# Crystals that contain tellurium: lattice thermal conductivity at 300 K and mean nearest-neighbour distance

For 19 crystals that contain tellurium, the lattice thermal conductivity at 300 K and mean nearest-neighbour distance were calculated with PET-MAD-S 1.6 using UPET, and the results are given below. Unlike the other columns, the mean atomic mass is determined by the composition alone and does not come from the calculations.

```
crystal,mean atomic mass (u),lattice thermal conductivity at 300 K (W/(m K)),mean nearest-neighbour distance (Å)
MgTe (zinc blende),75.95,17.04,2.80
MgZn3Te4 (I-42m),91.36,16.82,2.67
Mg2TeS (P-4m2),52.07,16.63,2.57
Zn2TeSe (P-4m2),84.33,15.62,2.52
MgZnTe2 (Pmc2_1),86.22,11.45,2.68
SrTe (rock salt),107.61,9.67,3.34
Cu2GeTe3 (Imm2),97.09,8.49,2.57
BaTe (rock salt),132.47,8.05,3.52
MgCdTe2 (P-4m2),97.98,6.23,2.81
Zn5Cd2Te7 (R3m),103.21,6.02,2.67
CdTe (zinc blende),120.00,5.81,2.84
Cd2TeS (P-4m2),96.12,5.16,2.64
Ga2Te3 (Imm2),104.45,4.93,2.61
ZnCdTe2 (Pmn2_1),108.25,4.89,2.69
ZnCd2Te3 (P3m1),112.17,4.67,2.74
Al2CuAgTe4 (I-4),91.97,4.19,2.63
In2CuAgTe4 (I-4),113.93,3.35,2.67
Al2HgTe4 (I-4),109.28,1.99,2.67
HgTe (zinc blende),164.09,1.45,2.85
```

The lattice thermal conductivity at 300 K ranges from 1.45 W/(m K) for HgTe to 17.04 W/(m K) for MgTe. A tendency is seen for the mean atomic mass to be lower where the lattice thermal conductivity at 300 K is higher. An exception to this tendency is BaTe: its lattice thermal conductivity at 300 K is higher than that of Al2CuAgTe4 (8.05 W/(m K) against 4.19 W/(m K)), yet its mean atomic mass is higher (132.47 u against 91.97 u). Another exception is given by SrTe and Cd2TeS. Although the lattice thermal conductivity at 300 K of SrTe is higher than that of Cd2TeS (9.67 W/(m K) against 5.16 W/(m K)), the mean atomic mass of SrTe is higher (107.61 u against 96.12 u). When the table is divided into the 5 crystals that contain magnesium and the rest, mean values of the lattice thermal conductivity at 300 K of 13.63 W/(m K) and 6.02 W/(m K) are found.